# Crystals of space group P2/m that contain germanium: minimum optical phonon frequency, lattice parameter b and volume per atom

For 9 crystals of space group P2/m that contain germanium, minimum optical phonon frequency, lattice parameter b and volume per atom were computed at the SevenNet-0 level using SevenNet 0.13.0 and are summarized in the table.

\begin{tabular}{lrrr}
\hline
crystal & min. optical phonon at Γ (cm⁻¹) & b (Å) & volume per atom (Å³) \\
\hline
Ge6SeS5 & -148 & 3.85 & 21.04 \\
BaLuAl4Ge4 & 23 & 4.31 & 22.96 \\
Hf2GeSnO8 & 80 & 3.16 & 11.92 \\
Si5Ge & 89 & 3.89 & 20.89 \\
Hf2SiGeO8 & 93 & 3.03 & 10.74 \\
WGe2SnO8 & 94 & 3.07 & 11.11 \\
Si3Ge & 100 & 3.91 & 21.12 \\
ZrGe2SnO8 & 109 & 3.08 & 11.31 \\
SiGe2SnO8 & 135 & 2.95 & 9.99 \\
\hline
\end{tabular}

A larger volume per atom is mostly accompanied by a larger lattice parameter b. Ge6SeS5 deviates from this trend: its volume per atom (21.04 Å³) exceeds that of Si5Ge (20.89 Å³), yet its lattice parameter b (3.85 Å) is smaller than that of Si5Ge (3.89 Å). The phonon frequencies are tabulated with imaginary values shown as negative. A negative frequency therefore indicates that the structure is unstable in this form. It is not established by these calculations that all listed crystals can be synthesised, and some of them exist only as models.